Calculated formation energy and minimum direct gap for 15 crystals of space group F-43m. Method PBEsol, program GPAW 26.7.0.

| crystal | formation energy (eV/atom) | minimum direct gap (eV) |
|---|---|---|
| TiSn5N8 | −0.147 | 1.089 |
| AlInAs2 | −0.297 | 0.600 |
| AlInP2 | −0.378 | 1.177 |
| CaMgFeH6 | −0.480 | 1.528 |
| LiAlCo4Se8 | −0.491 | 0.389 |
| Al2AsP | −0.497 | 1.296 |
| MgZnIn4O8 | −1.757 | 1.565 |
| CsRbScTlCl6 | −1.920 | 3.180 |
| KLaHfPbO6 | −2.364 | 2.755 |
| KBaNbSnO6 | −2.474 | 3.293 |
| SrHfTiPbO6 | −2.869 | 2.593 |
| NaLaTaAlO6 | −2.987 | 3.283 |
| ZrSiO4 | −3.002 | 5.027 |
| KBaZrNbO6 | −3.011 | 2.276 |
| KLaHfTiO6 | −3.139 | 2.379 |

Where the minimum direct gap is larger, the formation energy is mostly lower. Exception: KBaNbSnO6 has the larger minimum direct gap (3.293 eV vs 2.379 eV for KLaHfTiO6), but its formation energy is higher (−2.474 eV/atom vs −3.139 eV/atom).

8 crystals contain oxygen. Their mean minimum direct gap is 2.896 eV, against 1.323 eV for the rest. Range of minimum direct gap: from 0.389 eV for LiAlCo4Se8 to 5.027 eV for ZrSiO4.